The following table lists 15 films with (110) faces together with their surface energy and work function, values that were obtained from PBEsol calculations carried out in PySCF 2.15.1.

```
crystal        crystal structure    film  surface energy (J/m²)  work function (eV)
NbAlRu2(110)             Heusler   6.5 Å                   2.85                4.79
Cu(110)                      fcc   8.8 Å                   1.83                4.52
ReTeS(110)                 F-43m   8.8 Å                   1.28                4.77
LiPb(110)              CsCl type  12.4 Å                   0.52                3.83
InAgAu(110)         half-Heusler  11.3 Å                   0.78                4.45
HfOs(110)              CsCl type   6.8 Å                   3.02                4.77
CsLaSi4(110)              C222_1   6.7 Å                   0.20                2.19
IrRuSiGe(110)               P4mm  10.3 Å                   1.41                5.11
InAu(110)                 P4/mmm  13.0 Å                   0.44                4.40
W(110)                       bcc  11.2 Å                   3.70                4.98
WSiGe(110)                  I4mm  11.5 Å                   2.21                4.49
Si(110)                 I4_1/amd  16.9 Å                   1.38                4.85
Sn(110)                 I4_1/amd  10.3 Å                   0.61                4.31
WMo(110)               CsCl type  13.3 Å                   3.45                4.96
AlSb(110)            zinc blende   6.5 Å                   0.64                4.89
```

Of all the crystals listed, IrRuSiGe(110) shows the largest work function (5.11 eV), while the smallest work function belongs to CsLaSi4(110) (2.19 eV). As a rough tendency, rather than a strict rule, the work function is larger for those crystals whose surface energy is higher. The comparison between WSiGe(110) and AlSb(110) does not fit this picture. The surface energy of WSiGe(110) is 2.21 J/m², higher than the 0.64 J/m² of AlSb(110), but the work function of WSiGe(110) is smaller, at 4.49 eV compared with 4.89 eV.